Table of lattice parameter a, formation energy and density for crystals of space group Pmc2_1 that contain tellurium

The table below lists the lattice parameter a, formation energy and density of 6 crystals of space group Pmc2_1 that contain tellurium, which I calculated with PET-OMat-S in UPET. Note on the mean atomic mass: it follows from the formula and does not depend on the calculations.

| crystal | a (Å) | mean atomic mass (u) | formation energy (eV/atom) | density (g/cm³) |
|---|---|---|---|---|
| CdPbTe2 | 4.74 | 144 | −0.3514 | 5.8 |
| HgCdTe2 | 4.70 | 142 | −0.3045 | 6.4 |
| MgCdTe2 | 4.65 | 98 | −0.6706 | 4.6 |
| ZnCdTe2 | 4.50 | 108 | −0.4614 | 5.5 |
| AuPTeI | 4.08 | 121 | −0.0198 | 7.1 |
| Fe2TeC | 3.06 | 63 | 0.4397 | 8.1 |

In this set, the lattice parameter a is largest for CdPbTe2 and smallest for Fe2TeC. In general, the lattice parameter a is larger where the mean atomic mass is higher, though not in every case. For AuPTeI and MgCdTe2, the trend is reversed: AuPTeI has the higher mean atomic mass of the two (121 u and 98 u), but the lattice parameter a of AuPTeI (4.08 Å) is smaller than that of MgCdTe2 (4.65 Å).